# Point defects in crystals that contain zirconium: calculated distance to the site's neighbours, change in volume per atom and maximum gap near the Fermi level

The table below lists the distance to the site's neighbours, change in volume per atom and maximum gap near the Fermi level of 11 point defects in crystals that contain zirconium, all calculated with PBEsol in Quantum ESPRESSO.

| crystal | crystal structure | defect | mean distance to neighbours (Å) | change in volume (%) | max. gap near the Fermi level (eV) |
|---|---|---|---|---|---|
| ZrTi2Pb3O9 | Pm | Fe-doped, cell of 30 atoms | 1.95 | -1.0 | 0.957 |
| ZrO2 | P2_1/c | H-doped, cell of 24 atoms | 2.13 | -0.1 | 3.662 |
| Li2ZrWO6 | R3 | Mo-doped, cell of 40 atoms | 1.92 | -0.1 | 2.824 |
| ZrTiO4 | Pnc2 | Hf-doped, cell of 24 atoms | 2.08 | 0.0 | 3.181 |
| Zr2AuIrSn2 | R3m | Ru-doped, cell of 24 atoms | 2.70 | 0.0 | 1.153 |
| Zr2SN2 | C2/m | As-doped, +2.4% biaxial strain in the (11-20) plane, cell of 35 atoms | 3.21 | 0.1 | 0.410 |
| ZrSi2Ge3N8 | R-3m | C-doped, cell of 28 atoms | 1.86 | 0.8 | 0.215 |
| ZrHfTi2O8 | Pm | Sb-doped, cell of 24 atoms | 2.06 | 0.9 | 1.942 |
| ZrHfO4 | I-4m2 | 12.5% F | 2.21 | 1.7 | 4.131 |
| ZrHfSi2O8 | I-4m2 | 25% Ga | 1.81 | 2.9 | 5.101 |
| BaZrO3 | cubic perovskite | 16.7% P | 2.59 | 11.3 | 0.795 |

Of the crystals listed, ZrHfSi2O8 with 25% Ga has the largest maximum gap near the Fermi level (5.101 eV), while the smallest maximum gap near the Fermi level belongs to C-doped ZrSi2Ge3N8 (0.215 eV). Comparing the distance to the site's neighbours with the maximum gap near the Fermi level across the table reveals no clear trend. Taking the 8 crystals that contain oxygen as one group, their mean maximum gap near the Fermi level comes to 2.824 eV, against 0.593 eV for all other crystals in the table.